# Calculated substitution energy, maximum atomic spin moment and distance to the site's neighbours for point defects in crystals that contain selenium

Below, the substitution energy, maximum atomic spin moment and distance to the site's neighbours are listed for 7 point defects in crystals that contain selenium. These values were obtained from calculations with PBE+D3(BJ) in GPAW 26.7.0.

| crystal | crystal structure | defect | substitution energy (eV) | max. spin moment of an atom (μB) | mean distance to neighbours (Å) |
|---|---|---|---|---|---|
| VSbSe4 | P-6m2 | W-doped, cell of 24 atoms | 0.7 | 0.709 | 2.55 |
| WSe2 | P6_3/mmc | Sb-doped, cell of 24 atoms | 4.4 | 0.181 | 2.68 |
| VMoSeS3 | P3m1 | Nb-doped, cell of 24 atoms | -0.3 | 0.804 | 2.48 |
| Ga2In2TeSe3 | P3m1 | Mn-doped, cell of 32 atoms | 0.9 | 3.785 | 2.47 |
| VMoSe2S2 | P-6m2 | I-doped, cell of 24 atoms | 0.3 | 0.000 | 2.71 |
| Mo2SeS3 | R3m | Fe-doped, cell of 24 atoms | 2.8 | 1.812 | 2.34 |
| WMoSe4 | P-6m2 | Fe-doped, −1.6% biaxial strain in the (0001) plane, cell of 24 atoms | 2.3 | 1.877 | 2.45 |

The maximum atomic spin moment and the distance to the site's neighbours broadly run in opposite directions: the crystals with a larger maximum atomic spin moment mostly have a smaller distance to the site's neighbours. Against this tendency, Mn-doped Ga2In2TeSe3 has a larger maximum atomic spin moment than Fe-doped Mo2SeS3 (3.785 μB against 1.812 μB) and still a larger distance to the site's neighbours (2.47 Å against 2.34 Å). A mean maximum atomic spin moment of 0.504 μB is found for the 3 crystals that contain vanadium, compared with 1.914 μB for the rest. The defect energies are for neutral defects, with atoms exchanged with the pure elements.